# Calculated bulk modulus, shear modulus and mean nearest-neighbour distance for crystals that contain platinum

The values of bulk modulus, shear modulus and mean nearest-neighbour distance shown here for 7 crystals that contain platinum come from MACE-MPA-0 calculations carried out in MACE.

| crystal | structure | bulk modulus (GPa) | shear modulus (GPa) | mean nearest-neighbour distance (Å) |
|---|---|---|---|---|
| Co2PdPt | Pmmm | 198.0 | 98.80 | 2.66 |
| FePdPt2 | P4/mmm | 219.3 | 92.42 | 2.76 |
| CoPtSi2 | Pmc2_1 | 187.1 | 84.88 | 2.30 |
| PdPtSiGe | P2_1 | 144.2 | 50.46 | 2.48 |
| Ni3Pd2PtSi3 | Pm | 166.0 | 45.93 | 2.35 |
| CaMgPt3O8 | R3m | 118.6 | 38.94 | 2.08 |
| CoPtRu2Si8 | P4mm | 165.8 | 32.26 | 2.40 |

There is a general tendency here: where the bulk modulus is higher, the shear modulus is usually higher as well. One exception is FePdPt2 against Co2PdPt: FePdPt2 has the higher bulk modulus (219.3 GPa against 198.0 GPa), yet its shear modulus is lower, at 92.42 GPa compared with 98.80 GPa. The shear modulus ranges from 32.26 GPa for CoPtRu2Si8 up to 98.80 GPa for Co2PdPt. Taking only the 4 crystals that contain silicon, the mean shear modulus is 53.38 GPa. For the others it is 76.72 GPa.